**Crystals of space group P6_322: bulk modulus, Young's modulus and formation energy**

The table below lists the bulk modulus, Young's modulus and formation energy of 9 crystals of space group P6_322, all calculated with PET-MAD-S 1.6 in UPET 0.3.1.

| crystal | bulk modulus (GPa) | Young's modulus (GPa) | formation energy (eV/atom) |
|---|---|---|---|
| NbMo2N3 | 281.81 | 413.7 | -0.74 |
| Ti3VWSi3 | 164.42 | 260.8 | -0.73 |
| Cu5Mo | 164.19 | 139.7 | 0.29 |
| TaCu5 | 161.82 | 158.3 | 0.16 |
| NbCu5 | 155.37 | 138.0 | 0.15 |
| Al5W | 127.07 | 210.4 | -0.18 |
| Al5Mo | 122.78 | 213.7 | -0.26 |
| NbAl5 | 107.84 | 129.9 | -0.24 |
| TaAl5 | 107.30 | 161.4 | -0.21 |

Crystals with a higher formation energy mostly have a lower Young's modulus. With a formation energy of 0.16 eV/atom, TaCu5 outranks NbAl5 at -0.24 eV/atom. Its Young's modulus, however, comes out higher: 158.3 GPa for TaCu5 against 129.9 GPa for NbAl5. The Young's modulus ranges from 129.9 GPa for NbAl5 up to 413.7 GPa for NbMo2N3.